The following table holds density of states at the Fermi level and mean nearest-neighbour distance of 8 crystals of two elements, as computed with rVV10 in the unnamed plane-wave code. Mean atomic mass needs no calculation. The formula fixes it.

| crystal | structure | DOS at the Fermi level (states/eV per atom) | mean atomic mass (u) | mean nearest-neighbour distance (Å) |
|---|---|---|---|---|
| GeSe2 | CdI2 type | 0.381 | 77 | 2.6359 |
| RhTe2 | CdI2 type | 0.624 | 119 | 2.7005 |
| IrTe2 | CdI2 type | 0.680 | 149 | 2.7089 |
| CrTe2 | CdI2 type | 0.529 | 102 | 2.7234 |
| WTe2 | CdI2 type | 0.346 | 146 | 2.7801 |
| TiTe2 | CdI2 type | 0.514 | 101 | 2.8007 |
| ZrTe2 | CdI2 type | 0.315 | 115 | 2.9368 |
| ZrTe2 | P6_3/mmc | 0.305 | 115 | 2.9555 |

Among these crystals, IrTe2 shows the highest density of states at the Fermi level (0.680 states/eV per atom), while ZrTe2 (P6_3/mmc) shows the lowest (0.305 states/eV per atom). We see a general tendency for a higher density of states at the Fermi level to go with a smaller mean nearest-neighbour distance. Compare IrTe2 with GeSe2: the density of states at the Fermi level of IrTe2 is higher (0.680 states/eV per atom against 0.381 states/eV per atom), and still its mean nearest-neighbour distance is larger, at 2.7089 Å against 2.6359 Å.